I've put the density and volume per atom of 13 crystals of two elements into the table below. The figures come from PBE calculations run in VASP 6.6.1. Just to be clear, the mean atomic masses are not computed results but are simply derived from the formulae.

```
crystal     structure  mean atomic mass (u)  density (g/cm³)  volume per atom (Å³)
Ta2Mo    antifluorite                 152.6               12                  20.5
CoBi        rock salt                 134.0               11                  19.7
ZrMo2     cubic Laves                  94.4                9                  18.4
TaSi2           F-43m                  79.0                8                  17.2
Li2W            P-6m2                  65.9                7                  16.3
RbPd          WC type                  95.9                6                  27.6
GeI              Cmcm                  99.8                4                  41.4
TiB4           P4/mmm                  18.2                4                   8.5
BeSe2            Cmmm                  55.7                3                  26.5
SnH2             P6mm                  40.2                3                  20.9
NaSc2          P6/mmm                  37.6                2                  27.0
MgBe        CsCl type                  16.7                2                  14.7
NaH              R-3m                  12.0                1                  14.2
```

Of all the crystals here, Ta2Mo has the highest density (12 g/cm³) and NaH the lowest (1 g/cm³). On the whole, crystals with a higher density also have a higher mean atomic mass, though not without exceptions.

TaSi2 has a higher density than GeI (8 g/cm³ against 4 g/cm³), but its mean atomic mass, 79.0 u, is lower than that of GeI, 99.8 u. You might expect GeI to be denser than TaSi2, given its heavier atoms. It isn't, because they are spread out more (41.4 Å³ per atom against 17.2 Å³).